**Density and volume per atom for crystals of four elements**

The data cover 16 crystals of four elements. Their density and volume per atom were computed in CP2K at the optB88-vdW level. The mean atomic mass is not a result of the calculations. It follows from the formula.

\begin{tabular}{lrrrr}
\hline
crystal & structure & density (g/cm³) & volume per atom (Å³) & mean atomic mass (u) \\
\hline
AlB3As2N2 & Pmm2 & 3.482 & 14.1 & 29.7 \\
SrCaZnN2 & Cmcm & 4.109 & 17.9 & 44.2 \\
Zn2CdSeS2 & I-4m2 & 4.583 & 23.3 & 64.4 \\
ZnInAsSe & R3m & 5.119 & 27.1 & 83.5 \\
GaCd2AgSe4 & I-42m & 5.311 & 28.1 & 89.8 \\
TiW2MoS8 & P3m1 & 5.749 & 18.5 & 64.0 \\
GeSb2Te3Se & R3m & 5.862 & 31.5 & 111.1 \\
YHfCu2Si4 & P4mm & 6.237 & 16.9 & 63.4 \\
HgSiPN & P3m1 & 6.378 & 17.8 & 68.4 \\
Ti2NbMoC4 & R3m & 6.569 & 10.5 & 41.6 \\
Ta3Si3Ge5C & P3m1 & 6.731 & 20.6 & 83.5 \\
TaNbTe2S2 & P3m1 & 6.809 & 24.1 & 98.9 \\
Hf2TeSe2S & P3m1 & 7.200 & 25.9 & 112.4 \\
HfPtSe2S2 & Pm & 7.451 & 22.1 & 99.3 \\
TaNbCN & P-6m2 & 11.000 & 11.3 & 75.0 \\
Hf2TaNbC4 & P4/mmm & 12.013 & 11.7 & 84.9 \\
\hline
\end{tabular}

The mean atomic mass mostly rises with the volume per atom. Crystals with a larger volume per atom usually show a higher mean atomic mass. SrCaZnN2 and TaNbCN form an exception. The volume per atom of SrCaZnN2 is 17.9 Å³, against 11.3 Å³ for TaNbCN. The mean atomic mass of SrCaZnN2 is 44.2 u, which is lower than the 75.0 u of TaNbCN.